A comparison of effective hole mass and lattice parameter a in crystals of space group R3m that contain phosphorus

The table below lists the effective hole mass and lattice parameter a of 6 crystals of space group R3m that contain phosphorus. All values were calculated with LDA in SIESTA.

| crystal | hole mass (mₑ) | a (Å) |
|---|---|---|
| In5AsP4 | 0.095 | 4.1655 |
| Ga3In2P5 | 0.183 | 3.9541 |
| Al3Ga2As3P2 | 0.213 | 3.9308 |
| GaAlP2 | 0.267 | 3.8460 |
| Ga3P3H2 | 0.286 | 3.8375 |
| Al3B2As3P2 | 0.299 | 3.6660 |

Ordering the table by lattice parameter a gives the same sequence of crystals as ordering it by effective hole mass, but in reverse. Of the crystals in the table, Al3B2As3P2 has the largest effective hole mass, at 0.299 mₑ, and In5AsP4 has the smallest effective hole mass, at 0.095 mₑ. The 3 crystals that contain aluminium have a mean effective hole mass of 0.260 mₑ, while the others have a mean effective hole mass of 0.188 mₑ.